## A look at volume per atom, band gap and c-axis lattice thermal conductivity at 300 K in crystals that contain phosphorus

The following table brings together 8 crystals that contain phosphorus, with volume per atom, band gap and c-axis lattice thermal conductivity at 300 K for each, as calculated with r2SCAN in the unnamed program.

| crystal | structure | volume per atom (Å³) | band gap (eV) | c-axis lattice thermal conductivity at 300 K (W/(m K)) |
|---|---|---|---|---|
| YPO4 | I4_1/amd | 11.966 | 6.590 | 22.1 |
| GaIn5P6 | P3m1 | 24.845 | 0.837 | 34.3 |
| ZnSnP2 | I-42d | 22.600 | 1.252 | 38.8 |
| LuPO4 | I4_1/amd | 11.460 | 6.871 | 18.2 |
| ScPO4 | I4_1/amd | 10.486 | 5.193 | 22.2 |
| GaIn3P4 | P3m1 | 24.379 | 0.875 | 35.0 |
| InP | P4_2/mnm | 27.146 | 1.168 | 32.7 |
| InPO4 | I4_1/amd | 11.007 | 3.973 | 9.4 |

At one end of the range stands ZnSnP2, whose c-axis lattice thermal conductivity at 300 K of 38.8 W/(m K) is the highest here. At the other end is InPO4, with 9.4 W/(m K). Broadly speaking, a larger band gap goes hand in hand with a lower c-axis lattice thermal conductivity at 300 K in this table. The trend does not always hold. YPO4 has a larger band gap than InPO4 (6.590 eV against 3.973 eV), yet its c-axis lattice thermal conductivity at 300 K is higher: 22.1 W/(m K) compared with 9.4 W/(m K). Also at odds with the trend are ZnSnP2 and GaIn5P6. The band gap of ZnSnP2 is larger (1.252 eV against 0.837 eV for GaIn5P6), and yet GaIn5P6 shows a c-axis lattice thermal conductivity at 300 K of 34.3 W/(m K) while that of ZnSnP2 is 38.8 W/(m K), so it is ZnSnP2 whose c-axis lattice thermal conductivity at 300 K is higher. A mean c-axis lattice thermal conductivity at 300 K of 18.0 W/(m K) for the 4 crystals that contain oxygen stands against 35.2 W/(m K) for all the others.